### Distance to the site's neighbours and change in volume per atom of point defects in crystals that contain aluminium

Calculations with LDA in CP2K supplied the distance to the site's neighbours and change in volume per atom shown for the 11 point defects in crystals that contain aluminium in this table.

```
crystal,crystal structure,defect,mean distance to neighbours (Å),change in volume (%)
InAlN2,P3m1,"O-doped, cell of 36 atoms",2.093,0.72
Zr2Al4C5,R-3m,25% Sn,2.157,5.06
Sc5AlN6,P2/m,"O-doped, cell of 24 atoms",2.222,-0.39
AlIn2N3,P-3m1,25% Sn,2.280,2.43
AlGaInAs3,Pmm2,25% Zn,2.420,-0.48
Al2GaAs2P,I-4m2,25% Se,2.521,0.76
AlInP2,P-4m2,25% Ge,2.527,2.78
Al2PN,P3m1,"Pb-doped, cell of 36 atoms",2.528,3.16
Al2InAsP2,Cm,25% Se,2.600,2.68
Al3InSb3As,R3m,8.33% Se,2.665,-0.72
AlSb,Pa-3,"Hg-doped, cell of 32 atoms",2.790,0.38
```

The distance to the site's neighbours and the change in volume per atom show no clear relation in this table. The crystals Al2GaAs2P with 25% Se and Pb-doped Al2PN have nearly the same distance to the site's neighbours, 2.521 Å and 2.528 Å, but their change in volume per atom differs clearly, at 0.76 % and 3.16 %. The change in volume per atom ranges from -0.72 % for Al3InSb3As with 8.33% Se to 5.06 % for Zr2Al4C5 with 25% Sn.